**The minimum direct gap and volume per atom of crystals that contain gallium**

We look at the minimum direct gap and volume per atom of 8 crystals that contain gallium. The numbers are calculated, not measured. The method is LDA, and the program is GPAW 26.7.0. Unlike the other columns, the mean atomic mass is not computed. It is taken from the formula.

| crystal | minimum direct gap (eV) | volume per atom (Å³) | mean atomic mass (u) |
|---|---|---|---|
| GaH2N (P3m1) | 3.44 | 9.99 | 21 |
| Al2GaN3 (I-4m2) | 3.36 | 10.69 | 28 |
| Ga2O3 (R-3) | 2.98 | 10.19 | 37 |
| Y3GaN4 (P-4m2) | 1.73 | 15.67 | 49 |
| ScGa2In3N6 (C2/m) | 1.66 | 11.00 | 51 |
| Ga2AsP (R3m) | 0.97 | 21.16 | 61 |
| Ga2TlP3 (I-4m2) | 0.58 | 21.92 | 73 |
| GaCuTe2 (I-42d) | 0.43 | 25.83 | 97 |

GaCuTe2 has the largest volume per atom here, 25.83 Å³. GaH2N has the smallest, 9.99 Å³. Crystals with a higher mean atomic mass mostly have a larger volume per atom as well. This is a tendency, not a strict rule. Ga2O3 and Al2GaN3 do not fit the tendency. Ga2O3 has a higher mean atomic mass (37 u, against 28 u for Al2GaN3). Its volume per atom is smaller all the same (10.19 Å³, against 10.69 Å³).